### Table: volume per atom and formation energy for crystals of four elements

None of the values below were measured. The volume per atom and formation energy of these 8 crystals of four elements were calculated with PBEsol in the unnamed code. A note on the mass column. No calculation is needed for it. It comes from the chemical formula alone.

```
crystal     structure  volume per atom (Å³)  formation energy (eV/atom)  mean atomic mass (u)
Mg4Si3SnN8       P3m1                11.562                     -0.7745                 25.77
Ba2NaRuO6       Fm-3m                13.716                     -1.9218                 49.47
HfTiW2Si4          Pm                14.813                     -0.4242                 88.30
Ba2TaBiO6       Fm-3m                15.737                     -2.5944                 76.06
Ag5BiS4Cl2       Amm2                22.419                     -0.1722                 78.96
TaNbTe5Se3         P1                26.135                     -0.4068                114.88
Cd2HgSe2S        P3m1                27.183                     -0.4634                102.57
Cs2CuPBr6      P4/mmm                28.444                     -1.0395                 83.98
```

Start with the extremes. Cs2CuPBr6 has the largest volume per atom in the table, at 28.444 Å³. Mg4Si3SnN8 has the smallest, at 11.562 Å³. A rough rule holds in this set. A higher mean atomic mass tends to come with a larger volume per atom. Treat it as a tendency only. Not every pair follows the trend. For HfTiW2Si4 the mean atomic mass is 88.30 u and the volume per atom is 14.813 Å³. For Ag5BiS4Cl2 they are 78.96 u and 22.419 Å³. So HfTiW2Si4 has the higher mean atomic mass, but its volume per atom is smaller. We see the same kind of exception for TaNbTe5Se3 and Cs2CuPBr6. The mean atomic mass is higher for TaNbTe5Se3 (114.88 u) than for Cs2CuPBr6 (83.98 u). The volume per atom does not follow. It is smaller for TaNbTe5Se3 (26.135 Å³) than for Cs2CuPBr6 (28.444 Å³).